Minimum direct gaps of crystals with the rock-salt structure: calculated values

In the table that follows, 11 crystals with the rock-salt structure are listed together with their minimum direct gaps. These values were not measured but calculated, with G0W0@PBE in VASP. The crystal structures had been relaxed beforehand with r2SCAN. The mean atomic mass was not a result of the calculations. It followed directly from the formula.

| crystal | minimum direct gap (eV) | mean atomic mass (u) |
|---|---|---|
| NaF | 10.9 | 21.0 |
| SrS | 4.5 | 59.8 |
| PbTe | 1.1 | 167.4 |
| KF | 9.8 | 29.0 |
| AgI | 3.3 | 117.4 |
| RbI | 6.1 | 106.2 |
| CuBr | 2.2 | 71.7 |
| CdS | 2.4 | 72.2 |
| LiF | 13.7 | 13.0 |
| CsBr | 6.9 | 106.4 |
| PbS | 0.8 | 119.6 |

As a tendency, the mean atomic mass decreased across the table as the minimum direct gap increased. This did not hold for CsBr and CuBr. The minimum direct gap of CsBr was larger (6.9 eV against 2.2 eV), while its mean atomic mass was higher (106.4 u against 71.7 u). The mean minimum direct gap was 11.5 eV for the 3 crystals that contain fluorine and 3.4 eV for the others. The minimum direct gap decreased step by step along the series LiF 13.7 eV, NaF 10.9 eV, KF 9.8 eV, in which one element moved down its group and nothing else changed.